### Calculated transverse speed of sound, minimum direct gap and formation energy of crystals of space group P4/nmm

Calculated values of the transverse speed of sound, minimum direct gap and formation energy follow for 7 crystals of space group P4/nmm. The method is PBE, and the program is VASP.

```
crystal  transverse speed of sound (km/s)  minimum direct gap (eV)  formation energy (eV/atom)
ScInN2                               4.21                     0.63                     -0.7716
NaAgTe                               1.46                     0.41                     -0.5484
BaZnNF                               1.99                     1.55                     -1.4828
NaLiTe                               2.04                     2.26                     -1.0044
LiBeAs                               3.14                     1.30                     -0.4863
BaZnPF                               2.44                     0.44                     -1.9072
BaZnAsF                              2.05                     0.26                     -1.9073
```

The highest transverse speed of sound belongs to ScInN2 (4.21 km/s), the lowest transverse speed of sound to NaAgTe (1.46 km/s). Between the transverse speed of sound and the formation energy there is no clear relation in this data. Along BaZnNF 1.99 km/s, BaZnPF 2.44 km/s, BaZnAsF 2.05 km/s, one element is replaced by the next in its group, and the transverse speed of sound rises at some steps and falls at others. For NaLiTe, the transverse speed of sound is 2.04 km/s and the formation energy is -1.0044 eV/atom. For BaZnAsF, these are 2.05 km/s and -1.9073 eV/atom. The transverse speed of sound is nearly the same, the formation energy clearly is not.